**Crystals of three elements compared by minimum direct gap, volume per atom and formation energy**

The table below lists the minimum direct gap, volume per atom and formation energy of 13 crystals of three elements, as calculated with PBEsol in SIESTA.

| crystal | structure | minimum direct gap (eV) | volume per atom (Å³) | formation energy (eV/atom) |
|---|---|---|---|---|
| KZnSb | P6_3mc | 0.4 | 33.76 | -0.2340 |
| NaMgP | P6_3mc | 0.8 | 24.61 | -0.4388 |
| CsCuO | Cmcm | 1.2 | 24.88 | -1.0385 |
| Li4NF | R-3m | 0.6 | 10.15 | -1.3137 |
| K2PdBr4 | P4/mmm | 1.1 | 32.60 | -1.4178 |
| CsCdBr3 | cubic perovskite | 1.1 | 32.29 | -1.6159 |
| TaSbO5 | I4mm | 1.7 | 18.72 | -1.7879 |
| K2Na3Cl5 | I4/mmm | 4.9 | 25.87 | -2.0296 |
| Zr2SN2 | P-3m1 | 1.6 | 14.29 | -2.0903 |
| NaYO2 | R-3m | 4.4 | 13.73 | -2.9723 |
| TaAlO4 | Pc | 3.2 | 9.74 | -3.0518 |
| HfTi3O8 | Cm | 3.0 | 12.48 | -3.3967 |
| YTaO4 | C2/c | 4.1 | 12.09 | -3.4580 |

K2Na3Cl5 stands at the upper end of the range, with a minimum direct gap of 4.9 eV, and KZnSb at the lower end, with 0.4 eV. A higher formation energy is, for the most part, accompanied by a smaller minimum direct gap. K2Na3Cl5 departs from this tendency. Its formation energy is higher than that of HfTi3O8 (-2.0296 eV/atom against -3.3967 eV/atom), yet its minimum direct gap is larger (4.9 eV against 3.0 eV).